Values of volume per atom, density and net spin moment per atom in crystals that contain nickel

Here we report calculated volume per atom, density and net spin moment per atom for 11 crystals that contain nickel. All values come from LDA calculations run in SIESTA.

```
crystal             volume per atom (Å³)  density (g/cm³)  net moment per atom (μB)
NiIr3 (Cu3Au type)                13.075           20.172                     0.289
Ni3Pt2 (C2/m)                     12.088           15.556                     0.501
FeNiPt (P3m1)                     12.239           14.002                     1.225
Fe2NiIr (P2/m)                    11.298           13.323                     1.081
FeCoNiW (Cmme)                    11.206           13.237                     0.458
FeCoNiPt (Pmmm)                   11.560           13.236                     1.317
CoNi (P4/nmm)                     10.006            9.760                     1.061
NiCu (CsCl type)                  10.443            9.719                     0.000
Fe2Co3Ni3 (Pmmm)                  10.188            9.465                     1.408
FeNi3 (Cu3Au type)                10.239            9.404                     1.155
Li4Mn3NiO8 (R-3m)                  7.949            4.952                     0.562
```

The density and the volume per atom largely go together in this set: a higher density usually comes with a larger volume per atom. CoNi and FeNi3 run against this pattern. CoNi has the higher density (9.760 g/cm³ vs. 9.404 g/cm³), and still its volume per atom, 10.006 Å³, is smaller than the 10.239 Å³ found for FeNi3.

A crystal's density equals its mean atomic mass divided by its volume per atom. In units of u and Å³, the ratio is multiplied by 1.6605 to give g/cm³. The volume per atom is largest for NiIr3 (13.075 Å³) and smallest for Li4Mn3NiO8 (7.949 Å³). Averaged over the 3 crystals that contain platinum, the volume per atom is 11.962 Å³. For the remaining crystals it is 10.550 Å³.